# Crystals that contain strontium: minimum direct gap and formation energy

For 9 crystals that contain strontium, I computed the minimum direct gap and formation energy with Quantum ESPRESSO 7.5 at the PBE level, and the results are collected in the following table.

| crystal | minimum direct gap (eV) | formation energy (eV/atom) |
|---|---|---|
| Sr2GaAgO4 (P4/mmm) | 1.722 | −1.961 |
| SrLi2Nb2O7 (I4/mmm) | 2.051 | −2.694 |
| Sr2SnS4 (Ama2) | 2.456 | −1.410 |
| SrTi2PbO6 (Amm2) | 2.545 | −2.723 |
| Sr2ZrTiO6 (I4/m) | 2.662 | −3.214 |
| Sr2NbGaO6 (Fm-3m) | 3.350 | −2.683 |
| Sr2HfSnO6 (P4/m) | 3.724 | −2.785 |
| SrPb2F6 (I4/mmm) | 4.464 | −2.749 |
| Sr3CdF8 (Pm-3m) | 4.862 | −3.482 |

At 4.862 eV, the minimum direct gap of Sr3CdF8 is the largest in the set. The smallest minimum direct gap belongs to Sr2GaAgO4, with 1.722 eV. As a tendency, the formation energy and the minimum direct gap run in opposite directions: the crystals whose formation energy is higher mostly have a minimum direct gap that is smaller. The tendency does not hold for Sr2NbGaO6 and SrTi2PbO6. The formation energy is −2.683 eV/atom for Sr2NbGaO6 and −2.723 eV/atom for SrTi2PbO6, so it is higher for Sr2NbGaO6, whereas the minimum direct gap of Sr2NbGaO6 (3.350 eV) is larger than that of SrTi2PbO6 (2.545 eV). Another case I found runs against the trend as well. For SrPb2F6 the formation energy is −2.749 eV/atom and for Sr2ZrTiO6 it is −3.214 eV/atom, so SrPb2F6 has the higher formation energy. Even so, the minimum direct gap of SrPb2F6, 4.464 eV, is larger than that of Sr2ZrTiO6, 2.662 eV. Taking the 6 crystals that contain oxygen as a group, I obtain a mean minimum direct gap of 2.676 eV, against 3.927 eV for all other entries. With a formation energy of −2.694 eV/atom, SrLi2Nb2O7 is close to Sr2NbGaO6 at −2.683 eV/atom. Their minimum direct gaps, 2.051 eV and 3.350 eV, are clearly different.